Table of mean nearest-neighbour distance, minimum direct gap and ionisation energy for films that contain sulfur

This page collects mean nearest-neighbour distance, minimum direct gap and ionisation energy for 13 films that contain sulfur. All values come from PBEsol calculations in VASP.

| crystal | crystal structure | film | mean nearest-neighbour distance (Å) | minimum direct gap (eV) | ionisation energy (eV) |
|---|---|---|---|---|---|
| Pb2P2S7(001) | C2 | 7.3 Å | 2.17 | 2.185 | 5.9 |
| Zn3Se2S(100) | Cmc2_1 | 17.6 Å | 2.35 | 1.891 | 5.8 |
| Mg4TeS3(11-20) | P3m1 | 8.3 Å | 2.43 | 2.491 | 5.7 |
| Zn2TeS(11-20) | R3m | 4.0 Å | 2.33 | 2.649 | 5.7 |
| Hg2SeS(110) | – | 9 Å, S at the surface | 2.53 | 0.555 | 5.5 |
| PtSnS(001) | P2_13 | 6.1 Å | 2.39 | 0.883 | 5.5 |
| Sc2S3(010) | C2/m | 21.9 Å | 2.51 | 0.967 | 5.4 |
| Mg2SeS(100) | Pmmn | 3.8 Å | 2.41 | 1.903 | 5.4 |
| Pb2SeS(11-20) | R-3m | 4.2 Å | 2.73 | 1.833 | 4.8 |
| KSbS2(001) | C2/c | 14.6 Å | 2.61 | 1.185 | 4.7 |
| NaBiSeS(11-20) | R3m | 6.1 Å | 2.69 | 0.727 | 4.7 |
| Cs2RbKS6(010) | Cm | 7.6 Å | 2.54 | 1.669 | 4.4 |
| RbAuS(100) | Cmcm | 9.9 Å | 2.63 | 1.842 | 4.1 |

Most crystals that have a higher ionisation energy show a smaller mean nearest-neighbour distance. The tendency does not hold for Pb2SeS(11-20) and Cs2RbKS6(010). With 4.8 eV against 4.4 eV, Pb2SeS(11-20) has the higher ionisation energy, yet its mean nearest-neighbour distance (2.73 Å) is larger than that of Cs2RbKS6(010) (2.54 Å). For mean nearest-neighbour distance, the values run between 2.17 Å for Pb2P2S7(001) and 2.73 Å for Pb2SeS(11-20).